The data set covers 9 crystals of space group Fmmm. Their density and volume per atom are computed values, from PBE calculations run in the unnamed code. Please note that the mean atomic mass is fixed by the formula alone and is not one of the calculated quantities.

| crystal | density (g/cm³) | volume per atom (Å³) | mean atomic mass (u) |
|---|---|---|---|
| Sn | 7.199 | 27.4 | 118.7 |
| Rb | 1.518 | 93.5 | 85.5 |
| BaCd3Se4 | 3.913 | 41.9 | 98.8 |
| Al2O | 2.502 | 15.5 | 23.3 |
| SiC2 | 2.356 | 12.2 | 17.4 |
| RbAs2 | 2.812 | 46.3 | 78.4 |
| Cr | 7.165 | 12.1 | 52.0 |
| TiMo2Ge6 | 7.966 | 15.6 | 75.1 |
| Si | 3.186 | 14.6 | 28.1 |

- The largest volume per atom in the table belongs to Rb (93.5 Å³), and the smallest to Cr (12.1 Å³).
- On the whole, mean atomic mass and volume per atom rise together: where the mean atomic mass is higher, the volume per atom tends to be larger as well.
- One counter-example is Sn, whose mean atomic mass of 118.7 u is higher than the 85.5 u of Rb. Even so, its volume per atom is smaller, at 27.4 Å³ compared with 93.5 Å³.
- Cr is a further exception: its mean atomic mass of 52.0 u is higher than the 23.3 u of Al2O, yet its volume per atom of 12.1 Å³ is smaller than that of Al2O (15.5 Å³).